# Crystals of space group Im-3: lattice parameter a and maximum atomic spin moment

The table below lists the lattice parameter a and maximum atomic spin moment of 18 crystals of space group Im-3, all calculated with PBE+U in VASP.

| crystal | a (Å) | max. spin moment of an atom (μB) |
|---|---|---|
| SrMn7O12 | 7.535 | 4.02 |
| Mn4TlNi3O12 | 7.415 | 3.48 |
| LiMn3Co4O12 | 7.269 | 3.92 |
| YMn4Pd3O12 | 7.527 | 3.75 |
| Zn3Cr4CdO12 | 7.421 | 2.34 |
| SrCr3Fe4O12 | 7.545 | 4.21 |
| NaCr7O12 | 7.439 | 3.03 |
| SrMn4Cr3O12 | 7.532 | 3.85 |
| CaMn3Ir4O12 | 7.644 | 4.22 |
| LaCo4Ni3O12 | 7.327 | 1.77 |
| Mn4Cr3PbO12 | 7.554 | 3.87 |
| GdCo4P12 | 7.802 | 6.99 |
| CaTi4Co3O12 | 7.498 | 2.70 |
| Mn4Co3HgO12 | 7.441 | 3.77 |
| YFe4Ni3O12 | 7.460 | 4.22 |
| YAl4Ni3O12 | 7.176 | 1.22 |
| Mn7TlO12 | 7.548 | 4.00 |
| EuOs4Sb12 | 9.439 | 6.74 |

Crystals with a larger maximum atomic spin moment mostly have a larger lattice parameter a as well. LiMn3Co4O12 and CaTi4Co3O12 go against the tendency. Although the maximum atomic spin moment of LiMn3Co4O12 is larger (3.92 μB versus 2.70 μB), its lattice parameter a is smaller than that of CaTi4Co3O12 (7.269 Å versus 7.498 Å). Compare also YFe4Ni3O12 with Mn4Cr3PbO12: with 4.22 μB against 3.87 μB, the maximum atomic spin moment of YFe4Ni3O12 is larger, and still the lattice parameter a of YFe4Ni3O12 is smaller, at 7.460 Å against 7.554 Å for Mn4Cr3PbO12. Of all the crystals in the table, GdCo4P12 has the largest maximum atomic spin moment, 6.99 μB, and YAl4Ni3O12 the smallest, 1.22 μB.